Mean nearest-neighbour distance, surface energy and band gap for films with (0001) faces that contain oxygen

Listed: 17 films with (0001) faces that contain oxygen, with their mean nearest-neighbour distance, surface energy and band gap from PBE calculations in Quantum ESPRESSO.

```
crystal,crystal structure,film,mean nearest-neighbour distance (Å),surface energy (J/m²),band gap (eV)
Al2O3(0001),R-3c,17.5 Å,1.842,1.52,4.8
LiTaO3(0001),R-3,19.3 Å,1.956,0.21,4.5
Sc2O3(0001),R-3c,9.6 Å,2.032,1.22,4.2
La2O3(0001),P-3m1,18.5 Å,2.442,0.64,4.0
MgSiO3(0001),R-3,9.2 Å,1.824,0.96,3.9
SiO2(0001),P3_221,5.5 Å,1.581,2.21,3.4
MgSnO3(0001),R-3,9.5 Å,2.010,0.84,2.9
Ga2O3(0001),R-3c,6.8 Å,1.887,0.82,2.9
ScInO3(0001),R-3,19.4 Å,2.082,1.06,2.8
Y2O3(0001),R-3c,15.2 Å,2.198,1.36,2.2
GeO2(0001),P3_221,5.8 Å,1.712,1.53,2.1
GaInO3(0001),R-3,14.3 Å,2.008,1.00,1.6
In2O3(0001),R-3c,9.8 Å,2.103,1.04,1.4
Cu3AgO2(0001),R-3m,9.2 Å,1.926,0.18,0.9
Rh2O3(0001),R-3c,9.4 Å,1.991,1.19,0.4
InCu3O2(0001),R-3m,9.8 Å,1.946,0.10,0.1
Ti2O3(0001),R-3c,9.3 Å,1.946,1.54,0.0
```

Band gap: maximum 4.8 eV (Al2O3(0001)), minimum 0.0 eV (Ti2O3(0001)). There is no clear relation between the mean nearest-neighbour distance and the band gap of these crystals. LiTaO3(0001) and Ti2O3(0001) have nearly the same mean nearest-neighbour distance (1.956 Å and 1.946 Å) but clearly different band gaps: 4.5 eV and 0.0 eV.